Crystals of four elements: shear modulus and bulk modulus

For 7 crystals of four elements, shear modulus and bulk modulus were calculated with MACE-MPA-0, using MACE. The results are collected below.

| crystal | shear modulus (GPa) | bulk modulus (GPa) |
|---|---|---|
| ZrCrCN (Cm) | 104.53 | 206.3 |
| LaTiAl2O6 (P4/mmm) | 107.30 | 191.5 |
| CoNi2IrSi8 (R-3m) | 47.61 | 175.8 |
| HfZn4SnO8 (P2/m) | 57.21 | 152.5 |
| V2MnCdO7 (C2) | 27.60 | 90.3 |
| AlGa2BAs4 (Pm) | 33.62 | 69.9 |
| ZnGaS2Cl (P2/m) | 15.73 | 43.2 |

Bulk modulus and shear modulus mostly change together, with higher bulk moduli going along with higher shear moduli. The trend does not always hold. ZrCrCN has a higher bulk modulus than LaTiAl2O6 (206.3 GPa against 191.5 GPa), yet its shear modulus is lower: 104.53 GPa compared with 107.30 GPa. ZrCrCN and ZnGaS2Cl mark the two ends of the range in bulk modulus, with 206.3 GPa and 43.2 GPa.